Calculations with PET-OMAD-S in UPET give the minimum optical phonon frequency and maximum zone-centre phonon frequency without LO shift of the 9 crystals of space group Pmm2 listed in the table below. One column stands apart: the mean atomic mass is fixed by the formula and is not a result of the calculations.

```json
[
  {"crystal": "Al3Ga3Sb5N", "mean atomic mass (u)": 76.1, "min. optical phonon at Γ (cm⁻¹)": -78.57, "max. phonon at Γ, no LO shift (cm⁻¹)": 353.1},
  {"crystal": "BaCaPI", "mean atomic mass (u)": 83.8, "min. optical phonon at Γ (cm⁻¹)": 19.64, "max. phonon at Γ, no LO shift (cm⁻¹)": 286.0},
  {"crystal": "BaCaIN", "mean atomic mass (u)": 79.6, "min. optical phonon at Γ (cm⁻¹)": 27.81, "max. phonon at Γ, no LO shift (cm⁻¹)": 415.1},
  {"crystal": "ScTaGa2", "mean atomic mass (u)": 91.3, "min. optical phonon at Γ (cm⁻¹)": 31.90, "max. phonon at Γ, no LO shift (cm⁻¹)": 264.9},
  {"crystal": "TaNb3Bi4", "mean atomic mass (u)": 161.9, "min. optical phonon at Γ (cm⁻¹)": 35.75, "max. phonon at Γ, no LO shift (cm⁻¹)": 213.4},
  {"crystal": "Al8CuRuMo2", "mean atomic mass (u)": 47.7, "min. optical phonon at Γ (cm⁻¹)": 38.89, "max. phonon at Γ, no LO shift (cm⁻¹)": 428.8},
  {"crystal": "Al2GaInSb4", "mean atomic mass (u)": 90.7, "min. optical phonon at Γ (cm⁻¹)": 41.14, "max. phonon at Γ, no LO shift (cm⁻¹)": 310.8},
  {"crystal": "TiTaNbRu3", "mean atomic mass (u)": 104.2, "min. optical phonon at Γ (cm⁻¹)": 66.17, "max. phonon at Γ, no LO shift (cm⁻¹)": 290.0},
  {"crystal": "CuRu3", "mean atomic mass (u)": 91.7, "min. optical phonon at Γ (cm⁻¹)": 117.24, "max. phonon at Γ, no LO shift (cm⁻¹)": 256.4}
]
```

The maximum zone-centre phonon frequency without LO shift spans a range from 213.4 cm⁻¹ for TaNb3Bi4 up to 428.8 cm⁻¹ for Al8CuRuMo2. Crystals with a higher maximum zone-centre phonon frequency without LO shift tend to have a lower mean atomic mass, though the rule is not without exceptions. TiTaNbRu3 is an exception: its maximum zone-centre phonon frequency without LO shift is higher than that of ScTaGa2 (290.0 cm⁻¹ against 264.9 cm⁻¹), yet its mean atomic mass is higher, 104.2 u against 91.3 u. In the table, a negative frequency denotes an imaginary one. Its presence tells us that the structure is not stable in the form considered here.